For 7 crystals that contain nickel, I calculated the density and bulk modulus with PET-OMat-S in UPET. The results are in the table below.

| crystal | density (g/cm³) | bulk modulus (GPa) |
|---|---|---|
| Ni3Rh5 (Cmm2) | 11.06 | 218.64 |
| Mn2NiPd (I4/mmm) | 8.30 | 134.79 |
| InNi2Au (P4/mmm) | 12.05 | 142.62 |
| FeNi9 (P-6m2) | 8.91 | 178.27 |
| Mn2Ni (I4/mmm) | 8.24 | 112.31 |
| In2Ni3Cu2Ag (Pmm2) | 9.28 | 123.14 |
| MgNi4S6 (R-3) | 4.60 | 104.74 |

At 218.64 GPa, the bulk modulus of Ni3Rh5 is the highest in the table. That of MgNi4S6, at 104.74 GPa, is the lowest. The density and the bulk modulus tend to rise together: crystals with a higher density mostly show a higher bulk modulus. For InNi2Au and Ni3Rh5 the tendency is reversed. The density is 12.05 g/cm³ for InNi2Au and 11.06 g/cm³ for Ni3Rh5, while the bulk modulus is 142.62 GPa and 218.64 GPa, so that the bulk modulus of InNi2Au is lower despite its higher density.